### Electron affinity, ionisation energy and band gap across films with (110) faces

For 6 films with (110) faces, the electron affinity, ionisation energy and band gap given below were calculated at the PBEsol+D3(BJ) level using PySCF. The structures used here are those obtained from an earlier relaxation with PBE.

| crystal | crystal structure | film | electron affinity (eV) | ionisation energy (eV) | band gap (eV) |
|---|---|---|---|---|---|
| InP(110) | zinc blende | 12.6 Å | 4.25 | 5.2 | 0.956 |
| InAgSe2(110) | I-42d | 4.4 Å | 4.18 | 5.9 | 1.734 |
| Cd2TeSe(110) | – | 9 Å, Se at the surface | 4.47 | 5.5 | 1.043 |
| AlSb(110) | zinc blende | 8.8 Å | 4.18 | 4.9 | 0.697 |
| CdTe(110) | – | 9 Å, Te at the surface | 3.46 | 4.8 | 1.390 |
| KBH4(110) | F-43m | 9.4 Å | 1.15 | 6.5 | 5.341 |

The band gap ranges from 0.697 eV for AlSb(110) to 5.341 eV for KBH4(110). A higher ionisation energy is, for the most part, accompanied by a larger band gap. The tendency does not hold for InP(110) compared with CdTe(110). Although the ionisation energy of InP(110) is higher, 5.2 eV as opposed to 4.8 eV, its band gap of 0.956 eV is smaller than the 1.390 eV of CdTe(110).